## Crystals that contain aluminium, computed formation energy and mean nearest-neighbour distance

Calculations with r2SCAN+D4 in the unnamed plane-wave code gave formation energy and mean nearest-neighbour distance for 12 crystals that contain aluminium. The results are listed below. Unlike the other values, the mean atomic mass is fixed by the formula.

| crystal | structure | formation energy (eV/atom) | mean atomic mass (u) | mean nearest-neighbour distance (Å) |
|---|---|---|---|---|
| AlGaBi2 | I-42d | 0.01 | 128.67 | 2.741 |
| Al2GaTl3TeSe5 | Cm | -0.53 | 104.94 | 2.505 |
| Al3Tl3TeSe5 | Cm | -0.55 | 101.38 | 2.500 |
| AlAgSiTe4 | I-4 | -0.28 | 96.19 | 2.583 |
| AlAgSiTe2Se2 | C2 | -0.44 | 82.30 | 2.437 |
| Al2InSb2As | Cm | -0.31 | 81.20 | 2.565 |
| Al2In3As5 | I-4m2 | -0.45 | 77.30 | 2.545 |
| Al2In4SbAs3P2 | P1 | -0.41 | 76.81 | 2.485 |
| AlGaAsP | Cm | -0.58 | 50.65 | 2.381 |
| Al3GaAs2P2 | P-1 | -0.34 | 45.31 | 2.359 |
| ZnAlGaO4 | Imma | -2.50 | 32.30 | 1.927 |
| NaAlO2 | R-3m | -2.82 | 20.49 | 2.028 |

- Sorted by mean atomic mass, the crystals show a mostly rising mean nearest-neighbour distance. A crystal with a higher mean atomic mass usually has a larger mean nearest-neighbour distance.
- Al3Tl3TeSe5 does not follow this. Its mean atomic mass is higher than that of Al2InSb2As, 101.38 u against 81.20 u. Yet its mean nearest-neighbour distance is smaller: 2.500 Å against 2.565 Å.
- Al2GaTl3TeSe5 and AlAgSiTe4 form a further exception. Al2GaTl3TeSe5 has the higher mean atomic mass (104.94 u, with 96.19 u for AlAgSiTe4). Its mean nearest-neighbour distance is nevertheless smaller (2.505 Å, with 2.583 Å for AlAgSiTe4).
- The mean nearest-neighbour distance is largest for AlGaBi2 (2.741 Å) and smallest for ZnAlGaO4 (1.927 Å).